Calculated maximum atomic spin moment and mean nearest-neighbour distance are given for 6 crystals that contain lutetium. The calculations were done with PBE in GPAW. No calculation gives the mean atomic mass. It is read from the formula.

```
crystal             structure  mean atomic mass (u)  max. spin moment of an atom (μB)  mean nearest-neighbour distance (Å)
LuMn6Ge2Sn4            P6/mmm                 86.52                               2.1                                 2.64
LuMn6Sn6               P6/mmm                 93.60                               2.3                                 2.76
LuFe2B2                I4/mmm                 61.66                               1.5                                 2.20
LuFeC2                   Amm2                 63.71                               1.1                                 1.82
LuFeTe3      cubic perovskite                122.72                               2.3                                 2.79
LuCo2             cubic Laves                 97.61                               1.2                                 2.65
```

On the whole, the mean atomic mass is higher in crystals whose mean nearest-neighbour distance is larger. The trend is not without exceptions. One exception is LuMn6Sn6 compared with LuCo2: LuMn6Sn6 has the larger mean nearest-neighbour distance of the two (2.76 Å against 2.65 Å), yet its mean atomic mass is lower (93.60 u against 97.61 u). Nearly equal mean nearest-neighbour distance does not mean equal mean atomic mass here. LuMn6Sn6 has 2.76 Å and 93.60 u. LuFeTe3 has 2.79 Å and 122.72 u.